Point defects in crystals that contain sulfur: change in volume per atom, distance to the site's neighbours and gap between filled and empty levels

This table collects calculated change in volume per atom, distance to the site's neighbours and gap between filled and empty levels for 9 point defects in crystals that contain sulfur. The calculations were carried out in the unnamed code with HSE06.

```
crystal     crystal structure                      defect  change in volume (%)  mean distance to neighbours (Å)  gap between filled and empty levels (eV)
In2SeS2                I4_1md  Po-doped, cell of 40 atoms                   1.9                             2.88                                     2.373
AgGaS2                  I-42d  Al-doped, cell of 64 atoms                  −0.1                             2.26                                     2.283
ZnS                    P6_3mc  Se-doped, cell of 36 atoms                   1.9                             2.64                                     2.230
In2S3                    R-3c                     6.25% Y                   0.9                             2.71                                     1.627
Ag2GeS3                Cmc2_1  Sn-doped, cell of 36 atoms                   1.6                             2.41                                     1.620
MgPb5Se4S2               C2/m  Sn-doped, cell of 48 atoms                  −0.3                             3.05                                     1.108
In2Ag2Se3S                 C2  Zn-doped, cell of 32 atoms                  −1.9                             2.45                                     0.000
Sn3Pb3Se5S               P3m1  Bi-doped, cell of 48 atoms                  −0.1                             2.93                                     0.000
Pb7Se2S5                  P-1  Au-doped, cell of 28 atoms                  −1.1                             2.98                                     0.000
```

Averaged over the 3 crystals that contain lead, the gap between filled and empty levels is 0.369 eV, compared with 1.689 eV for the rest. On the whole, crystals with a larger gap between filled and empty levels also have a larger change in volume per atom, although the pattern is not perfect. Al-doped AgGaS2 goes against this. Its gap between filled and empty levels is larger than that of Sn-doped Ag2GeS3 (2.283 eV against 1.620 eV), yet its change in volume per atom is smaller (−0.1 % against 1.6 %).